Below are the mean nearest-neighbour distance and surface energy of 15 films with (100) faces. None of these numbers are measured. They come from PET-OMat-S calculations done in UPET.

| crystal | crystal structure | film | mean nearest-neighbour distance (Å) | surface energy (J/m²) |
|---|---|---|---|---|
| Au3Bi(100) | Pmmn | 9.3 Å | 2.837 | 0.637 |
| GaSn2Pb2(100) | P2/c | 18.3 Å | 2.951 | 0.319 |
| TiTaSi2(100) | Immm | 3.6 Å | 2.559 | 1.897 |
| ZnNiSn8(100) | C222 | 12.9 Å | 2.683 | 0.493 |
| SnPbSe2(100) | P4/nmm | 8.7 Å | 2.857 | 0.194 |
| CoNiCu(100) | Imm2 | 6.1 Å | 2.398 | 2.195 |
| LuZrSb(100) | I4/mmm | 6.4 Å | 3.020 | 1.166 |
| TiPtSi2(100) | Pmn2_1 | 8.1 Å | 2.519 | 1.126 |
| ScCo2Si2(100) | I4/mmm | 7.5 Å | 2.354 | 2.251 |
| GeO2(100) | rutile | 13.3 Å | 1.880 | 0.832 |
| SrBr2(100) | Pnma | 17.3 Å | 3.106 | 0.095 |
| Fe2Ni(100) | C2/m | 18.4 Å | 2.482 | 2.060 |
| TiNiSi(100) | Pnma | 9.2 Å | 2.370 | 2.502 |
| TiSi2(100) | Fddd | 4.8 Å | 2.458 | 1.929 |
| NiRuGe2(100) | P2_1 | 4.7 Å | 2.419 | 1.318 |

Looking at the surface energy, the range runs from 0.095 J/m² for SrBr2(100) up to 2.502 J/m² for TiNiSi(100). In most cases, a crystal whose surface energy is higher has a mean nearest-neighbour distance that is smaller. Fe2Ni(100) goes against this. Its surface energy is higher than that of GeO2(100) (2.060 J/m² against 0.832 J/m²), yet its mean nearest-neighbour distance is larger (2.482 Å against 1.880 Å). Another exception shows up when LuZrSb(100) is compared with ZnNiSn8(100). The surface energy of LuZrSb(100) is higher, 1.166 J/m² against 0.493 J/m², yet its mean nearest-neighbour distance is larger: 3.020 Å for LuZrSb(100) and 2.683 Å for ZnNiSn8(100).